What follows is a table of 18 crystals of space group P2/m together with their formation energy and density of states near the Fermi level. The values are not measured but calculated, using PBEsol as implemented in Quantum ESPRESSO.

```
crystal	formation energy (eV/atom)	DOS within 0.2 eV of the Fermi level (states/eV per atom)
ZrNb7	0.04	1.56
AgAuRh2	0.21	1.36
Co4NiCu2Pt	0.10	1.15
Fe2CoNi	0.03	0.95
CoCuAg2	0.35	0.91
Cu2PdPtO4	-0.49	0.75
Fe4Ni5Pt	-0.06	0.75
TaNbMo2	-0.09	0.64
NbMo	-0.07	0.61
VPtTe4	-0.25	0.60
WMo3	0.00	0.58
AlW7	0.03	0.49
ZrTi2WN4	-1.49	0.42
HfTi2NbN4	-1.76	0.41
PtSnSe4	-0.20	0.37
ZrNb2MoN4	-1.15	0.29
ZrHf2MoN4	-1.59	0.27
PtSnS4	-0.24	0.12
```

The highest formation energy in the table belongs to CoCuAg2 and the lowest to HfTi2NbN4, the two values being 0.35 eV/atom and -1.76 eV/atom. The formation energy and the density of states near the Fermi level tend to go together: where the formation energy is higher, the density of states near the Fermi level is mostly higher as well. The tendency does not hold everywhere. Compared with Cu2PdPtO4, AlW7 has the higher formation energy (0.03 eV/atom against -0.49 eV/atom) but a density of states near the Fermi level that is lower, 0.49 states/eV per atom against 0.75 states/eV per atom.